## Results for point defects in crystals that contain aluminium (change in volume per atom and distance to the site's neighbours)

For this table I ran MACE with MACE-MPA-0 on 7 point defects in crystals that contain aluminium and took their change in volume per atom and distance to the site's neighbours from the output.

```
crystal    crystal structure                      defect  change in volume (%)  mean distance to neighbours (Å)
MgTiAl2O6              P-3m1  Li-doped, cell of 40 atoms                  1.55                             2.12
AlGaInAs3               P3m1  Cd-doped, cell of 24 atoms                  2.28                             2.66
Al2PN                   P3m1  Si-doped, cell of 36 atoms                 -0.07                             2.37
Al4CuRu                 R-3m                    6.25% Zn                 -0.40                             2.78
MnAl4Ni3              P4/mmm                    6.25% Ge                  0.16                             2.48
YAlO3                   R-3c                     8.33% N                  0.90                             1.92
Sc4AlInN6                 Cm                      25% Cd                  4.34                             2.39
```

Of all the crystals here, Al4CuRu with 6.25% Zn has the largest distance to the site's neighbours, 2.78 Å, and YAlO3 with 8.33% N the smallest distance to the site's neighbours, 1.92 Å. In this table, distance to the site's neighbours does not follow change in volume per atom in any consistent direction.